This table collects calculated maximum atomic spin moment and gap between filled and empty levels for 6 point defects in crystals that contain titanium. The calculations used r2SCAN+rVV10 and were carried out in the unnamed code. Before the present calculations, each structure was relaxed with PBE.

| crystal | crystal structure | defect | max. spin moment of an atom (μB) | gap between filled and empty levels (eV) |
|---|---|---|---|---|
| Ba4Ti2PtO10 | Cmce | Ti vacancy, cell of 33 atoms | 0.8 | 0.00 |
| BaSrTi2O6 | P4mm | Fe-doped, cell of 30 atoms | 3.2 | 0.00 |
| Ti2Br3Cl3 | – | Pb-doped, sheet, cell of 32 atoms | 0.8 | 0.05 |
| Ti2MnNiO6 | R3 | Mn vacancy, cell of 39 atoms | 3.8 | 0.10 |
| ZrTiPb2O6 | Pmm2 | In-doped, cell of 30 atoms | 0.2 | 0.66 |
| Ba2TiSnO6 | Pmm2 | Fe-doped, cell of 40 atoms | 3.0 | 0.92 |

Sorting by maximum atomic spin moment does not produce any recognizable order in the gap between filled and empty levels. At 3.8 μB, the maximum atomic spin moment of the Mn vacancy in Ti2MnNiO6 is the largest in the set. The maximum atomic spin moment of In-doped ZrTiPb2O6, 0.2 μB, is the smallest.